## Calculated ionisation energy, electron affinity and minimum direct gap of films that contain oxygen

In VASP, with LAK, the ionisation energy, electron affinity and minimum direct gap were calculated for 10 films that contain oxygen, and the table reports the results. Structures used here come from an earlier relaxation with r2SCAN.

| crystal | crystal structure | film | ionisation energy (eV) | electron affinity (eV) | minimum direct gap (eV) |
|---|---|---|---|---|---|
| Al4GeO8(001) | C2/m | 22.7 Å | 6.904 | 3.917 | 2.99 |
| AlAgO2(010) | Pna2_1 | 10.3 Å | 6.080 | 4.831 | 1.50 |
| PbSO3(010) | P2_1/m | 8.1 Å | 6.270 | 3.446 | 2.92 |
| MgBi2O6(100) | P4_2/mnm | 4.9 Å | 8.184 | 7.041 | 1.18 |
| HfSnO4(110) | I4_1md | 7.2 Å | 8.152 | 5.163 | 2.99 |
| BaGeO3(001) | P2_12_12_1 | 6.4 Å | 5.505 | 1.313 | 4.26 |
| TiO2(110) | I4_1/amd | 4.0 Å | 6.369 | 4.010 | 2.36 |
| HfO2(010) | P2_1/c | 7.7 Å | 4.024 | 1.894 | 2.13 |
| NbInO4(001) | P2/c | 10.3 Å | 7.076 | 3.847 | 3.23 |
| In2O3(0001) | R-3c | 12.1 Å | 6.462 | 4.478 | 1.98 |

In general, a higher ionisation energy goes with a larger electron affinity in this table. With an ionisation energy of 7.076 eV, NbInO4(001) exceeds AlAgO2(010) (6.080 eV) in this respect, yet the electron affinity of NbInO4(001), 3.847 eV, is smaller than that of AlAgO2(010), 4.831 eV. At 7.041 eV, the electron affinity of MgBi2O6(100) is the largest in the set. That of BaGeO3(001), 1.313 eV, is the smallest.